## Computed minimum optical phonon frequency, bulk modulus and longitudinal speed of sound of crystals that contain tellurium

We calculated minimum optical phonon frequency, bulk modulus and longitudinal speed of sound for 9 crystals that contain tellurium. The runs used PET-OMAD-S in UPET 0.3.1. Results are in the table. Note on the mass column: it is taken from the formula and was not calculated.

```
crystal             min. optical phonon at Γ (cm⁻¹)  bulk modulus (GPa)  longitudinal speed of sound (km/s)  mean atomic mass (u)
ZnHg7Te5Se3 (R3m)                              11.6                44.4                               2.827                 146.5
Ag2HgSnTe3S (Cc)                               17.6                43.5                               3.050                 118.7
ZnCdHgTe3 (Cm)                                 26.7                42.9                               3.112                 126.9
GeBiTe2 (R-3m)                                 65.2                51.9                               3.127                 134.2
MgSn2Pb3Te6 (C2/m)                             28.2                44.1                               3.200                 137.4
WTeS (F-43m)                                   74.7                67.1                               3.370                 114.5
MgSnTeSe (R3m)                                 74.8                47.4                               3.765                  87.4
Mg3TeS2 (P3m1)                                 44.2                46.7                               4.844                  44.1
RuTeSe (Pmn2_1)                               102.2               120.0                               4.895                 102.5
```

The trend is positive. Crystals whose longitudinal speed of sound is higher usually show a higher minimum optical phonon frequency. Compare Mg3TeS2 and WTeS. Longitudinal speed of sound: 4.844 km/s and 3.370 km/s. Minimum optical phonon frequency: 44.2 cm⁻¹ and 74.7 cm⁻¹. So Mg3TeS2 has the higher longitudinal speed of sound but the lower minimum optical phonon frequency. The minimum optical phonon frequency of RuTeSe is the highest in the set (102.2 cm⁻¹). The minimum optical phonon frequency of ZnHg7Te5Se3 is the lowest (11.6 cm⁻¹).